Calculated here with GLLB-SC in GPAW: minimum direct gaps of 11 crystals of four elements, one row per crystal. No relaxation was part of these runs. The structures had already been relaxed with r2SCAN+rVV10. The column for mean atomic mass is fixed by each formula and was not calculated.

| crystal | structure | mean atomic mass (u) | minimum direct gap (eV) |
|---|---|---|---|
| ScGe2SbS5 | P3m1 | 52.48 | 1.3 |
| Ge2Sn2Te3Se | Pm | 105.56 | 0.9 |
| Ge5Sn3Se4S4 | Pm | 72.71 | 1.6 |
| Bi3SbTe5Se | Cm | 146.57 | 0.7 |
| W2Mo2Se7S | P3m1 | 95.37 | 0.9 |
| GeBi3SbTe7 | P3m1 | 142.88 | 0.9 |
| ScPbPBr2 | P-6m2 | 88.59 | 2.8 |
| Mo2TeSe2S | P3m1 | 84.92 | 0.9 |
| ScGe2SbTe5 | P3m1 | 105.55 | 0.8 |
| ScGe2SbSe5 | P3m1 | 78.54 | 1.1 |
| ScPbPCl2 | P-6m2 | 70.81 | 2.6 |

ScPbPBr2 has the largest minimum direct gap of the set, 2.8 eV, while the smallest minimum direct gap is that of Bi3SbTe5Se, 0.7 eV. On the whole, mean atomic mass and minimum direct gap move in opposite directions. Where the mean atomic mass is higher, the minimum direct gap is mostly smaller. Not every pair follows the tendency. The mean atomic mass of ScPbPBr2 is higher than that of ScGe2SbS5 (88.59 u versus 52.48 u), while its minimum direct gap of 2.8 eV is larger than the 1.3 eV of ScGe2SbS5. Also off the trend are GeBi3SbTe7 and ScGe2SbTe5. The mean atomic mass of GeBi3SbTe7 is higher (142.88 u against 105.55 u), while its minimum direct gap is larger than that of ScGe2SbTe5 (0.9 eV against 0.8 eV). Mean minimum direct gap: 0.8 eV for the 5 crystals that contain tellurium, 1.7 eV for all others.